Listed: 16 films with (001) faces, with their work function, density of states near the Fermi level, maximum atomic spin moment and surface energy from PBEsol calculations in VASP.

```
crystal       crystal structure    film  work function (eV)  DOS within 0.2 eV of the Fermi level (states/eV per atom)  max. spin moment of an atom (μB)  surface energy (J/m²)
Ni2Pt(001)                 Immm   3.9 Å               4.488                                                      1.899                              0.82                  2.323
Co(001)                     fcc  12.2 Å               4.775                                                      1.174                              1.82                  2.919
Ni5Pd(001)                 P2/m  12.2 Å               5.191                                                      1.775                              0.75                  2.394
Fe3Co2(001)              I4/mmm  14.1 Å               4.046                                                      0.916                              2.91                  2.936
NiAu(001)                  C2/m  12.9 Å               5.277                                                      1.242                              0.51                  1.556
FeCo2(001)                 Cmcm   8.1 Å               5.102                                                      1.035                              2.69                  2.383
CoCu(001)                  P2/m  18.2 Å               5.005                                                      0.904                              1.65                  2.014
CoCu5(001)                 P2/m   6.2 Å               4.936                                                      0.830                              1.36                  1.694
NaMoF6(001)               Fm-3m   8.3 Å               5.503                                                      0.931                              0.82                  0.075
MnB(001)                   Pnma   8.1 Å               4.898                                                      0.662                              2.25                  3.669
Co3Pd2(001)                C2/m  12.3 Å               4.576                                                      1.098                              1.93                  2.299
Mn2CoO3(001)               Immm  13.4 Å               3.827                                                      0.659                              4.20                  1.468
Ni3Pt2(001)                C2/m   8.3 Å               4.931                                                      1.656                              0.77                  2.486
FeCo4(001)                 C2/m  10.5 Å               4.656                                                      1.065                              2.43                  2.919
FeB(001)                   Pnma   4.0 Å               4.872                                                      0.412                              2.31                  3.228
Fe(001)                     bcc  12.6 Å               4.037                                                      1.186                              2.87                  3.016
```

In most cases, the crystal with the larger work function has the smaller maximum atomic spin moment. FeCo2(001) and Ni2Pt(001) go against this. FeCo2(001) has the larger work function (5.102 eV against 4.488 eV), yet its maximum atomic spin moment is larger: 2.69 μB against 0.82 μB. The largest maximum atomic spin moment belongs to Mn2CoO3(001), at 4.20 μB. The smallest belongs to NiAu(001), at 0.51 μB. Of the crystals, 4 contain nickel. Their mean maximum atomic spin moment is 0.71 μB, against 2.27 μB for the others. Ni3Pt2(001) and FeB(001) have nearly the same work function (4.931 eV and 4.872 eV) but clearly different maximum atomic spin moments: 0.77 μB and 2.31 μB.